Calculated longitudinal speed of sound, elastic constant C44 and effective electron mass of crystals that contain lutetium

Here we look at 8 crystals that contain lutetium. For each of them the table gives the longitudinal speed of sound, elastic constant C44 and effective electron mass, calculated with PBEsol in VASP.

| crystal | longitudinal speed of sound (km/s) | C44 (GPa) | electron mass (mₑ) |
|---|---|---|---|
| KLuTe2 (R-3m) | 3.1 | 21 | 0.42 |
| CsLuF4 (R-3m) | 3.9 | 29 | 0.45 |
| RbLuS2 (R-3m) | 4.1 | 30 | 0.48 |
| LaLuO3 (P6_3/mmc) | 5.4 | 66 | 0.43 |
| LuAlIn2O6 (R3) | 6.1 | 73 | 0.29 |
| LuScAlInO6 (R3) | 6.5 | 75 | 0.42 |
| LuPO4 (I4_1/amd) | 6.2 | 82 | 0.47 |
| LuGaO3 (cubic perovskite) | 6.2 | 94 | 0.47 |

The elastic constant C44 and the effective electron mass seem to vary independently of each other in this table.